Below are 10 crystals of space group P3m1 that contain sulfur with their minimum direct gaps. The values come from calculations with B3LYP, run in VASP. The crystal structures used here were relaxed beforehand with r2SCAN. The mean atomic mass was not calculated with the other values. It is taken from the formula.

| crystal | mean atomic mass (u) | minimum direct gap (eV) |
|---|---|---|
| Cd5HgTe3S3 | 103 | 0.737 |
| Cd8TeSe3S4 | 87 | 1.054 |
| Cd4Te2SeS | 102 | 1.155 |
| Cd6Te3Se2S | 104 | 1.196 |
| Zn5HgTe3S3 | 84 | 1.280 |
| HgPb5Te3S3 | 143 | 1.522 |
| Zn8TeSe3S4 | 63 | 1.564 |
| Mg5HgTe3S3 | 67 | 1.581 |
| Zn4Te2SeS | 78 | 1.583 |
| Mg8TeSe3S4 | 43 | 2.667 |

Most pairs of crystals follow one pattern. The one with the larger minimum direct gap has the lower mean atomic mass. This does not hold for HgPb5Te3S3 and Cd8TeSe3S4. HgPb5Te3S3 has the larger minimum direct gap of the two, 1.522 eV against 1.054 eV. Its mean atomic mass of 143 u is higher than the 87 u of Cd8TeSe3S4. The minimum direct gap ranges from 0.737 eV for Cd5HgTe3S3 to 2.667 eV for Mg8TeSe3S4.